### Films that contain gallium: density of states near the Fermi level and net spin moment per atom

Here we look at 8 films that contain gallium. Their density of states near the Fermi level and net spin moment per atom were calculated in VASP with r2SCAN, and the table below shows the results. Before these calculations, all structures were relaxed with a different method, PBEsol.

```
crystal        crystal structure                     film  DOS within 0.2 eV of the Fermi level (states/eV per atom)  net moment per atom (μB)
Mn3Ga(10-10)                   –   9 Å, Ga at the surface                                                       0.79                       1.9
MnGaCo2(110)             Heusler                    8.0 Å                                                       0.75                       1.4
GaFe3(110)                 Fm-3m                    4.0 Å                                                       0.71                       2.1
Ti2GaIn4(100)                  –  10 Å, Ga at the surface                                                       0.63                       0.3
Mn2Ga5(100)               P4/mbm                    4.3 Å                                                       0.62                       0.8
MnGaNi2(100)              I4/mmm                    5.6 Å                                                       0.59                       1.1
ZrGaCo2(110)             Heusler                    8.5 Å                                                       0.54                       0.3
V4GaS8(001)                F-43m                   14.4 Å                                                       0.13                       0.4
```

On the whole, the net spin moment per atom rises along with the density of states near the Fermi level: where the density of states near the Fermi level is higher, the net spin moment per atom is usually larger too. You can see an exception in Ti2GaIn4(100) and MnGaNi2(100): Ti2GaIn4(100) has the higher density of states near the Fermi level of the two, 0.63 states/eV per atom compared with 0.59 states/eV per atom, and still its net spin moment per atom (0.3 μB) is smaller than that of MnGaNi2(100) (1.1 μB).